### Crystals of space group C2/m: calculated mean nearest-neighbour distance and density

For 9 crystals of space group C2/m we collect here the mean nearest-neighbour distance and density, obtained from calculations with SevenNet-0 in SevenNet. Unlike the other columns, the mean atomic mass is not calculated but read off from the formula.

| crystal | mean nearest-neighbour distance (Å) | density (g/cm³) | mean atomic mass (u) |
|---|---|---|---|
| NaNiO2 | 2.03 | 4.6 | 28.4 |
| Ti4CN3 | 2.12 | 5.2 | 30.7 |
| Zr2SiGeO8 | 1.88 | 5.2 | 34.3 |
| V2CdO6 | 1.80 | 3.9 | 34.5 |
| Nb2O5 | 1.88 | 4.3 | 38.0 |
| Li2Ag3F6 | 2.02 | 5.3 | 41.0 |
| Ta2NbAl9 | 2.72 | 6.0 | 58.1 |
| La2AlBiO6 | 2.09 | 7.2 | 61.0 |
| Zr6CuAu2 | 2.96 | 8.9 | 111.6 |

In this set, no crystal exceeds Zr6CuAu2 in mean nearest-neighbour distance (2.96 Å), and none falls below V2CdO6 (1.80 Å). On the whole, the mean nearest-neighbour distance is larger in crystals whose density is higher, although not in every case. Compare Zr2SiGeO8 with NaNiO2. Although Zr2SiGeO8 has the higher density (5.2 g/cm³ versus 4.6 g/cm³), its mean nearest-neighbour distance of 1.88 Å is smaller than that of NaNiO2, which is 2.03 Å.